### Table of calculated lattice parameter c and net spin moment per atom: crystals of space group P4_2/nmc that contain boron

The following table gives the lattice parameter c and net spin moment per atom of 6 crystals of space group P4_2/nmc that contain boron, as calculated in VASP with PBE+U.

| crystal | c (Å) | net moment per atom (μB) |
|---|---|---|
| GdMn4B4 | 7.181 | 0.20 |
| EuRh4B4 | 7.509 | 0.78 |
| GdRh4B4 | 7.486 | 0.80 |
| GdCo4B4 | 7.012 | 0.80 |
| GdNi4B4 | 7.066 | 0.80 |
| GdPd4B4 | 7.682 | 0.80 |

Of the crystals in the table, GdPd4B4 has the largest lattice parameter c, at 7.682 Å, and GdCo4B4 has the smallest, at 7.012 Å. Knowing the lattice parameter c of a crystal in this table says little about its net spin moment per atom.